Substitution energy and maximum atomic spin moment of point defects in crystals that contain indium

Values of substitution energy and maximum atomic spin moment for 10 point defects in crystals that contain indium are given below. They were calculated with the unnamed code at the r2SCAN level.

| crystal | crystal structure | defect | substitution energy (eV) | max. spin moment of an atom (μB) |
|---|---|---|---|---|
| CuInS2 | I-42d | Fe-doped, cell of 32 atoms | 0.63 | 3.6 |
| ZnAlInO4 | Imma | Ni-doped, cell of 28 atoms | 1.40 | 0.8 |
| GaIn3P4 | Cm | Ti-doped, cell of 32 atoms | -0.18 | 0.7 |
| InCuSe2 | I-42d | W-doped, cell of 40 atoms | 3.26 | 0.7 |
| AlGa2InAs4 | R3m | Ru-doped, cell of 48 atoms | 2.26 | 0.5 |
| In2CS | P3m1 | Ti-doped, +1% biaxial strain in the (0001) plane, cell of 36 atoms | -1.06 | 0.5 |
| ScIn3S6 | R3 | As-doped, cell of 30 atoms | 2.43 | 0.4 |
| ScAlIn2N4 | P-42m | Hg-doped, cell of 32 atoms | 6.41 | 0.1 |
| Sc2AlInO6 | R3 | Cd-doped, cell of 40 atoms | 7.13 | 0.1 |
| InCuO2 | R-3m | P-doped, cell of 28 atoms | 4.82 | 0.1 |

For Cd-doped Sc2AlInO6 the substitution energy is 7.13 eV, the highest value here. For Ti-doped In2CS it is -1.06 eV, the lowest value. A higher substitution energy tends to go with a smaller maximum atomic spin moment. This is a tendency, not a strict rule.

The tendency does not hold for Ni-doped ZnAlInO4 and Ti-doped In2CS. Here Ni-doped ZnAlInO4 has the higher substitution energy, 1.40 eV against -1.06 eV, but a larger maximum atomic spin moment, 0.8 μB against 0.5 μB. The 3 crystals that contain scandium have a mean substitution energy of 5.32 eV. The others have a mean of 1.59 eV. Only neutral defects are considered. The reference for exchanged atoms is the pure elements.